Here we turn to 6 elemental crystals. Their mean nearest-neighbour distance and density, as calculated with MS1 in VASP, are listed in the table that follows.

```
crystal       mean nearest-neighbour distance (Å)  density (g/cm³)
Si (diamond)                                 2.36              2.3
Si (I4/mmm)                                  2.35              2.2
Sn (diamond)                                 2.84              5.6
Au (fcc)                                     2.88             19.4
W (Pm-3n)                                    2.59             19.1
Ge (I4/mmm)                                  2.44              5.0
```

Of the crystals in the table, Au has the largest mean nearest-neighbour distance, 2.88 Å, and Si (I4/mmm) the smallest, 2.35 Å. The table suggests that the mean nearest-neighbour distance generally follows the density: crystals whose density is higher mostly have a mean nearest-neighbour distance that is larger too. Looking closely, W and Sn do not fit the pattern. The density is 19.1 g/cm³ for W and 5.6 g/cm³ for Sn, while the mean nearest-neighbour distance is 2.59 Å for W and 2.84 Å for Sn, so the mean nearest-neighbour distance of W is smaller.